## Table of change in volume per atom and density of states near the Fermi level for point defects in crystals that contain niobium

Below are 16 point defects in crystals that contain niobium with their change in volume per atom and density of states near the Fermi level. The values come from calculations with LDA, run in Quantum ESPRESSO 7.5.

```
crystal,crystal structure,defect,change in volume (%),DOS within 0.4 eV of the Fermi level (states/eV per atom)
SrNbO3,P4/mbm,"F-doped, cell of 30 atoms",0.659,0.257
Ta4NbC5,R-3m,25% Hf,2.047,0.286
NbSi2,P6_422,16.7% As,1.706,0.305
NbAlRu2,P4/mmm,25% Ga,0.136,0.314
HfNbCN,R3m,"Mo-doped, cell of 28 atoms",-0.913,0.325
TaNbN2,Pmm2,25% C,1.248,0.327
TiNbCN,P3m1,"W-doped, cell of 36 atoms",0.088,0.343
BaSrNb2O6,P4/mmm,16.7% F,2.129,0.344
Nb4O5,P4_2/nmc,10% N,-0.340,0.351
TaNbC2,P-6m2,"Cl-doped, cell of 32 atoms",3.354,0.377
NbCrO4,I-4m2,25% N,-0.510,0.456
Li2NbOsO6,R3,"Pd-doped, cell of 40 atoms",1.438,0.471
NbSbI,P-6m2,25% Te,0.665,0.602
NbCrAlC,P6_3mc,"Ge-doped, cell of 32 atoms",3.871,0.621
NbRu3,Cu3Au type,25% Zr,1.328,1.088
Nb,bcc,6.25% Mn,-2.742,1.142
```

The change in volume per atom varies without a clear pattern as the density of states near the Fermi level changes. The change in volume per atom ranges from -2.742 % for Nb with 6.25% Mn to 3.871 % for Ge-doped NbCrAlC.